This table gives the effective electron mass and band gap of 7 crystals that contain oxygen. The values are results of calculations with revTPSS in VASP. The crystal structures had been relaxed beforehand with r2SCAN.

```
crystal,structure,electron mass (mₑ),band gap (eV)
VAgO3,R-3,2.3,1.410
HfSiO4,I4_1md,1.3,3.444
ScInCu2O4,P2/m,0.6,1.353
Sr2ZrHfO6,Fm-3m,0.5,3.603
RbCa4AsO3,P-6m2,0.4,1.527
Zr2InAgO6,I-42m,0.3,1.047
Ga2In2GeO8,C2/m,0.2,1.700
```

The band gap spans a range from 1.047 eV for Zr2InAgO6 to 3.603 eV for Sr2ZrHfO6. Knowing the effective electron mass of a crystal in this table does not tell us much about its band gap. The mean band gap is 1.367 eV among the 3 crystals that contain indium. It is 2.496 eV among all other entries.